## Distance to the site's neighbours, change in volume per atom and gap between filled and empty levels of selenium-doped crystals that contain sulfur

In this exercise we look at 7 selenium-doped crystals that contain sulfur. For each one, the distance to the site's neighbours, change in volume per atom and gap between filled and empty levels were calculated with PBE, using VASP 6.6.1.

| crystal | crystal structure | defect | mean distance to neighbours (Å) | change in volume (%) | gap between filled and empty levels (eV) |
|---|---|---|---|---|---|
| CdS | NiAs type | Se-doped, cell of 36 atoms | 2.84 | 0.75 | 0.48 |
| ZnHgS2 | P3m1 | Se-doped, cell of 36 atoms | 2.60 | 0.80 | 0.10 |
| Co3Sn2S2 | R-3m | Se-doped, cell of 28 atoms | 2.29 | 0.85 | 0.00 |
| SnS2 | Fd-3m | Se-doped, cell of 24 atoms | 2.72 | 0.94 | 1.05 |
| MgCdS2 | R3m | Se-doped, cell of 28 atoms | 2.62 | 1.01 | 1.77 |
| Be2Cd3S5 | R3m | Se-doped, cell of 30 atoms | 2.61 | 1.03 | 1.42 |
| ZnS | zinc blende | Se-doped, cell of 32 atoms | 2.45 | 1.05 | 1.94 |

The gap between filled and empty levels ranges from 0.00 eV for Se-doped Co3Sn2S2 up to 1.94 eV for Se-doped ZnS. As a rule, change in volume per atom and gap between filled and empty levels move together in this table. A larger change in volume per atom tends to come with a larger gap between filled and empty levels, though not in every case. An exception appears with Se-doped Co3Sn2S2 and Se-doped CdS. Although Se-doped Co3Sn2S2 has the larger change in volume per atom (0.85 % against 0.75 %), its gap between filled and empty levels of 0.00 eV is smaller than the 0.48 eV of Se-doped CdS.